Below you will find formation energy, density and volume per atom of 9 crystals of space group Fmm2. The numbers come from rev-vdW-DF2 calculations run in CP2K.

```
crystal,formation energy (eV/atom),density (g/cm³),volume per atom (Å³)
Si2SnC,0.440,4.05,19.15
W2MoSi4Ge2,-0.166,9.29,14.33
Tl4Se3S,-0.288,7.85,28.74
NbVWSi6,-0.311,6.60,13.86
TaNbWSi6,-0.322,8.00,14.45
Tl4SeS3,-0.323,7.52,27.40
VWMoSi6,-0.365,6.86,13.43
TiWMoSi6,-0.377,6.61,13.85
Li2NbSe2,-0.630,4.20,20.93
```

There is no obvious pattern connecting formation energy with volume per atom in the table. For volume per atom, the range runs from 13.43 Å³ for VWMoSi6 up to 28.74 Å³ for Tl4Se3S. For TaNbWSi6 and Tl4SeS3 the formation energy is almost equal (-0.322 eV/atom vs. -0.323 eV/atom), whereas the volume per atom is clearly different (14.45 Å³ vs. 27.40 Å³).

Calculations like these do not tell us whether every one of these crystals can actually be made, and some exist only on paper.